Computed band gap and effective electron mass for crystals of four elements

This table brings together 11 crystals of four elements and their band gap and effective electron mass. The numbers come from r2SCAN+rVV10 calculations run in VASP 6.6.1. All calculations start from crystal structures relaxed with LDA. The mean atomic mass is not a result of the calculations. It follows directly from the formula.

```
crystal     structure  mean atomic mass (u)  band gap (eV)  electron mass (mₑ)
AlGa2InSb4       Ima2                    96          0.451                0.05
RbNaPb2I6      P4/mmm                   128          1.363                0.15
Ga2Cd3SnO8         Cm                    52          1.057                0.20
B3SbAsP          Imm2                    43          0.607                0.33
YSc3InN5           Cm                    41          1.086                0.39
NaLiTa2O6        Cmmm                    49          2.864                0.45
BaSrZr2O6      P4/mmm                    50          3.890                0.49
ScAl2GaO6          R3                    26          5.443                0.51
Sc2AlInN4        Pmm2                    36          1.624                0.55
Hf2SiSnO8       I-4m2                    53          4.265                0.58
NaLiTa2O6          R3                    49          5.078                2.48
```

If you sort the crystals by effective electron mass, the band gap generally climbs along with it, if not at every single step. B3SbAsP goes against this: its effective electron mass is larger than that of RbNaPb2I6 (0.33 mₑ against 0.15 mₑ), yet its band gap is smaller (0.607 eV against 1.363 eV). Looking down the effective electron mass column, the largest value belongs to NaLiTa2O6 (R3) (2.48 mₑ) and the smallest to AlGa2InSb4 (0.05 mₑ). Taking the 3 crystals that contain sodium on their own, their effective electron mass averages 1.03 mₑ. For the remaining crystals the mean is 0.39 mₑ.